**Table of change in volume per atom, distance to the site's neighbours and maximum atomic spin moment for point defects in crystals that contain manganese**

This entry collects change in volume per atom, distance to the site's neighbours and maximum atomic spin moment of 15 point defects in crystals that contain manganese, each obtained with r2SCAN in the unnamed code.

| crystal | crystal structure | defect | change in volume (%) | mean distance to neighbours (Å) | max. spin moment of an atom (μB) |
|---|---|---|---|---|---|
| Rb2MnCl6 | Fm-3m | O-doped, cell of 36 atoms | -0.70 | 1.64 | 3.0 |
| LiVMnO4 | Cmcm | 6.25% N | -1.50 | 1.79 | 4.0 |
| MnNi3O4 | P2/m | Al-doped, cell of 32 atoms | -1.14 | 1.94 | 4.1 |
| MnNiF6 | R-3 | Sn-doped, cell of 32 atoms | 3.19 | 1.96 | 2.7 |
| MnAlO3 | P-1 | Sn-doped, cell of 30 atoms | 2.52 | 2.05 | 3.9 |
| Sr3MnN3 | P6_3/m | S-doped, cell of 28 atoms | 4.40 | 2.16 | 1.9 |
| Mn2CoNi9 | P4/mmm | Fe-doped, cell of 48 atoms | -0.16 | 2.49 | 3.7 |
| MnNi | CsCl type | Fe-doped, cell of 32 atoms | -0.32 | 2.49 | 3.9 |
| MnGa2Se4 | I-4 | 10% Ge | 0.42 | 2.53 | 4.4 |
| MgMnCr4Se8 | F-43m | Ti-doped, cell of 28 atoms | 0.79 | 2.61 | 4.4 |
| MnFeNi5Pt | Pmm2 | Au-doped, cell of 32 atoms | 0.54 | 2.65 | 3.7 |
| MnSe | rock salt | Al-doped, cell of 28 atoms | -0.29 | 2.67 | 4.4 |
| MnRu2Sb | Heusler | Co-doped, cell of 32 atoms | -0.46 | 2.67 | 3.8 |
| MnHgO3 | cubic perovskite | 12.5% Ag | -0.25 | 2.71 | 2.4 |
| MnPt3 | Cu3Au type | Ga-doped, cell of 32 atoms | 0.06 | 2.76 | 4.1 |

The distance to the site's neighbours ranges from 1.64 Å for O-doped Rb2MnCl6 to 2.76 Å for Ga-doped MnPt3. In this set, maximum atomic spin moments and distances to the site's neighbours vary without any clear connection.